Calculations with PET-MAD-S 1.6 in UPET 0.3.1 supply the maximum shift of a host atom, defect formation energy and outward shift of the neighbours of the 7 silicon vacancies shown below.

```json
[
  {"crystal": "Si2Ge5C5", "crystal structure": "Pm", "defect": "Si vacancy (3-fold site), cell of 23 atoms", "max. shift of a host atom (Å)": 1.99, "defect formation energy (eV)": 1.036, "mean outward shift of neighbours (Å)": 0.000},
  {"crystal": "Si4Ge3Sn", "crystal structure": "P3m1", "defect": "Si vacancy (next to 4 Si), cell of 31 atoms", "max. shift of a host atom (Å)": 1.97, "defect formation energy (eV)": 3.047, "mean outward shift of neighbours (Å)": -0.559},
  {"crystal": "Si2Ge", "crystal structure": "P3m1", "defect": "Si vacancy (site 5 of 8), cell of 47 atoms", "max. shift of a host atom (Å)": 1.96, "defect formation energy (eV)": 3.586, "mean outward shift of neighbours (Å)": -0.542},
  {"crystal": "Si13Ge3", "crystal structure": "Cm", "defect": "Si vacancy (site 12 of 13), cell of 31 atoms", "max. shift of a host atom (Å)": 0.38, "defect formation energy (eV)": 3.534, "mean outward shift of neighbours (Å)": -0.173},
  {"crystal": "SiGe", "crystal structure": "zinc blende", "defect": "Si vacancy, cell of 31 atoms", "max. shift of a host atom (Å)": 0.29, "defect formation energy (eV)": 2.996, "mean outward shift of neighbours (Å)": -0.286},
  {"crystal": "CaPd2Si2", "crystal structure": "I4/mmm", "defect": "Si vacancy, cell of 24 atoms", "max. shift of a host atom (Å)": 0.20, "defect formation energy (eV)": 1.913, "mean outward shift of neighbours (Å)": 0.121},
  {"crystal": "ThSi", "crystal structure": "P6_3/mmc", "defect": "Si vacancy, cell of 31 atoms", "max. shift of a host atom (Å)": 0.13, "defect formation energy (eV)": 1.942, "mean outward shift of neighbours (Å)": 0.012}
]
```

A tendency is apparent: the outward shift of the neighbours is mostly smaller in those crystals where the defect formation energy is higher. Compare the Si vacancy in Si2Ge and the Si vacancy in Si4Ge3Sn: the defect formation energy is higher for the Si vacancy in Si2Ge (3.586 eV against 3.047 eV), whereas the outward shift of the neighbours of the Si vacancy in Si2Ge is larger (-0.542 Å against -0.559 Å). This does not follow the tendency. Of the crystals in the table, the Si vacancy in CaPd2Si2 has the largest outward shift of the neighbours, at 0.121 Å, and the Si vacancy in Si4Ge3Sn the smallest, at -0.559 Å. The outward shift of the neighbours of the Si vacancy in Si4Ge3Sn is -0.559 Å, that of the Si vacancy in SiGe is -0.286 Å, even though the two crystals hardly differ in defect formation energy (3.047 eV and 2.996 eV). The defects are neutral, and their energies refer to atoms exchanged with the pure elements.